**Computed electron mean free path at 300 K and maximum zone-centre phonon frequency without LO shift for crystals of two elements**

The table lists the electron mean free path at 300 K and maximum zone-centre phonon frequency without LO shift of 10 crystals of two elements, which we calculate with PBEsol in the unnamed plane-wave code.

```
crystal,electron mean free path at 300 K (nm),"max. phonon at Γ, no LO shift (cm⁻¹)"
ZrW2 (cubic Laves),14.0,266
Pt2B (Pnnm),10.8,604
Au7Sn (Fm-3m),9.4,146
Al2Pd (P-62m),7.8,362
TiMo3 (Cmmm),6.9,258
Ta3In (P4/mmm),6.6,184
Ta3Al5 (P4/mmm),6.4,325
CuRu5 (P-6m2),6.0,274
VSe (WC type),5.8,312
V5Sn (Cmmm),2.3,336
```

Across the table, the maximum zone-centre phonon frequency without LO shift does not follow the electron mean free path at 300 K in any clear way. Pt2B has the highest maximum zone-centre phonon frequency without LO shift in the table (604 cm⁻¹), and Au7Sn has the lowest maximum zone-centre phonon frequency without LO shift (146 cm⁻¹).